The table lists the density of states near the Fermi level, Fermi velocity and density of 19 crystals of two elements. We calculate all values with WC in GPAW.

| crystal | DOS within 0.2 eV of the Fermi level (states/eV per atom) | mean Fermi velocity (×10⁵ m/s) | density (g/cm³) |
|---|---|---|---|
| Al2Ru (P4/mmm) | 0.4 | 8.13 | 5.2 |
| InAs (rock salt) | 0.6 | 8.68 | 7.0 |
| LuBi (rock salt) | 0.2 | 7.55 | 11.0 |
| AuSn (P4/mmm) | 0.4 | 11.84 | 12.3 |
| YCu (CsCl type) | 0.6 | 5.84 | 6.3 |
| TiN (rock salt) | 0.4 | 7.20 | 5.5 |
| Al2Rh (P4/mmm) | 0.4 | 7.28 | 5.2 |
| Fe3Ni (Cu3Au type) | 1.4 | 2.59 | 8.8 |
| NbZn3 (Cu3Au type) | 0.3 | 5.55 | 8.2 |
| YS (rock salt) | 0.4 | 8.92 | 4.9 |
| MgSc (CsCl type) | 1.2 | 3.05 | 2.5 |
| MnPd3 (Cu3Au type) | 1.0 | 3.09 | 10.7 |
| LaH2 (fluorite) | 0.3 | 5.11 | 5.3 |
| MnAu3 (Cu3Au type) | 0.6 | 5.80 | 15.9 |
| FeAg (P4/mmm) | 1.0 | 3.69 | 9.5 |
| LaMg (CsCl type) | 1.0 | 3.74 | 4.5 |
| NiRu (CsCl type) | 1.1 | 4.19 | 11.0 |
| TaNi2 (I4/mmm) | 0.4 | 4.17 | 12.8 |
| YMg (CsCl type) | 1.2 | 2.86 | 3.5 |

The entries do not reveal a consistent dependence of the density of states near the Fermi level on the density. Of all entries, MnAu3 shows the highest density, at 15.9 g/cm³, while MgSc shows the lowest density, at 2.5 g/cm³.